Entries: 10 crystals of three elements. Columns: formation energy and volume per atom, as calculated with PBEsol+D3 in SIESTA 5.4.2.

| crystal | structure | formation energy (eV/atom) | volume per atom (Å³) |
|---|---|---|---|
| ZnSnO3 | R3c | −1.6784 | 11.3 |
| Si3Ge3N8 | Pm | −0.8312 | 11.5 |
| Mg3PbF8 | Pm-3m | −3.3552 | 11.9 |
| Ca4H3F5 | P-43m | −2.8702 | 13.0 |
| Ge2CO6 | C222 | −1.2122 | 13.0 |
| K3ZnH5 | I4/mcm | −0.3678 | 16.2 |
| Zn5Se2S3 | R3m | −0.6924 | 20.3 |
| Zn2SeS | Cm | −0.6749 | 20.6 |
| Ga4Sb3As | I-42m | −0.1673 | 27.1 |
| Bi2Te2Se | R-3m | −0.3119 | 31.3 |

The formation energy ranges from −3.3552 eV/atom for Mg3PbF8 to −0.1673 eV/atom for Ga4Sb3As. Where the formation energy is higher, the volume per atom is larger in most cases.

Not every pair follows this. For Si3Ge3N8 the formation energy is −0.8312 eV/atom, for Ca4H3F5 it is −2.8702 eV/atom, yet the volume per atom of Si3Ge3N8, at 11.5 Å³, is smaller than the 13.0 Å³ of Ca4H3F5. Mg3PbF8 and ZnSnO3 give one more exception. Although the formation energy of ZnSnO3 is higher (−1.6784 eV/atom compared with −3.3552 eV/atom), the volume per atom of ZnSnO3 is smaller: 11.3 Å³ compared with 11.9 Å³ for Mg3PbF8.